For 9 crystals of space group Amm2, the densities of states near the Fermi level were calculated in CP2K 2026.2 with PBE, and the table collects the results. All structures had first been relaxed with PBEsol. Unlike the other columns, the mean atomic mass was fixed by the formula alone.

| crystal | DOS within 0.2 eV of the Fermi level (states/eV per atom) | mean atomic mass (u) |
|---|---|---|
| In4Bi3Sb | 0.284 | 151.00 |
| Au2SnSbP | 0.307 | 133.08 |
| Hf2Al3Au3 | 0.460 | 128.60 |
| Ta2W3CN4 | 0.332 | 98.15 |
| Ta3CN2 | 0.221 | 97.15 |
| Zr2HfTiN2 | 0.509 | 72.80 |
| Nb2VRu3Si3 | 0.825 | 69.36 |
| Co3PtSi4 | 0.475 | 60.53 |
| HfCoSi4 | 0.514 | 58.29 |

On the whole, the mean atomic mass fell as the density of states near the Fermi level rose, though not in every case. One exception was Au2SnSbP: its density of states near the Fermi level was higher than that of Ta3CN2 (0.307 states/eV per atom against 0.221 states/eV per atom), yet its mean atomic mass was higher (133.08 u against 97.15 u). The mean density of states near the Fermi level was 0.605 states/eV per atom for the 3 crystals that contain silicon, against 0.352 states/eV per atom for the rest. Of all entries, the density of states near the Fermi level was highest for Nb2VRu3Si3 (0.825 states/eV per atom) and lowest for Ta3CN2 (0.221 states/eV per atom).